Summary of computed band gap, ionisation energy and electron affinity for films with (001) faces

Calculations with PBE0@PBE, carried out in GPAW, gave the band gap, ionisation energy and electron affinity of 10 films with (001) faces shown in the table. Structural relaxation had been carried out beforehand with r2SCAN, and those structures were used without change.

| crystal | crystal structure | film | band gap (eV) | ionisation energy (eV) | electron affinity (eV) |
|---|---|---|---|---|---|
| CsClO4(001) | F-43m | 8.1 Å | 8.091 | 8.80 | 0.71 |
| SiO2(001) | C2/c | 3.4 Å | 7.505 | 10.13 | 2.63 |
| HfO2(001) | rutile | 8.0 Å | 5.520 | 6.82 | 1.30 |
| Ge(001) | diamond | 4.3 Å, H-capped | 3.861 | 6.24 | 2.38 |
| BaSe(001) | rock salt | 13.3 Å | 3.523 | 5.23 | 1.70 |
| MgGeO2(001) | Pnma | 10.1 Å | 3.291 | 6.31 | 3.01 |
| AgCl(001) | rock salt | 22.2 Å | 3.204 | 7.04 | 3.83 |
| KSbS2(001) | C2/c | 14.6 Å | 2.768 | 5.52 | 2.75 |
| Li4HN(001) | I4_1/a | 7.4 Å | 2.543 | 3.58 | 1.03 |
| Hf2N2O(001) | C2/c | 9.6 Å | 2.410 | 3.75 | 1.34 |

In this set of crystals, the electron affinity varied without any apparent dependence on the ionisation energy. Among these crystals, the electron affinity reached its maximum of 3.83 eV for AgCl(001) and its minimum of 0.71 eV for CsClO4(001).